### Maximum shift of a host atom and outward shift of the neighbours of point defects in crystals that contain lanthanum

The table below lists maximum shift of a host atom and outward shift of the neighbours for 12 point defects in crystals that contain lanthanum. These are calculated values, obtained with MACE-MPA-0 using MACE.

| crystal | crystal structure | defect | max. shift of a host atom (Å) | mean outward shift of neighbours (Å) |
|---|---|---|---|---|
| La2AlFeO6 | R-3 | Al vacancy, cell of 39 atoms | 0.203 | 0.19 |
| LaNbSi2O8 | I-4m2 | Si vacancy (site 2 of 2), cell of 35 atoms | 0.488 | -0.20 |
| LaBC | I4mm | C vacancy, cell of 23 atoms | 1.024 | -1.02 |
| La2O3 | P6/mmm | La vacancy, cell of 29 atoms | 0.485 | 0.18 |
| LaMg7 | P4/mmm | Mg vacancy (site 3 of 4), +2% biaxial strain in the (001) plane, cell of 63 atoms | 0.282 | -0.28 |
| La3Al3N2O6 | Cm | Al vacancy (3-fold site), cell of 27 atoms | 1.883 | 0.04 |
| LaMnSi | P4/nmm | La vacancy, cell of 23 atoms | 0.333 | 0.01 |
| La5YO9 | Cm | O vacancy (site 5 of 9), cell of 29 atoms | 0.200 | 0.09 |
| SrLaGaO4 | I4mm | O vacancy (next to 2 Ga), cell of 34 atoms | 0.200 | -0.03 |
| LaTe3 | – | Te vacancy (6-fold site), sheet, cell of 31 atoms | 0.083 | 0.05 |
| LaB6 | Pm-3m | La vacancy, cell of 27 atoms | 0.004 | 0.00 |
| LaCrAsS | P4/nmm | Cr-on-As antisite, cell of 32 atoms | 0.082 | -0.02 |

The largest maximum shift of a host atom in the table belongs to the Al vacancy in La3Al3N2O6 (1.883 Å), and the smallest to the La vacancy in LaB6 (0.004 Å). The maximum shift of a host atom does not say much about the outward shift of the neighbours here. The two do not follow any clear pattern.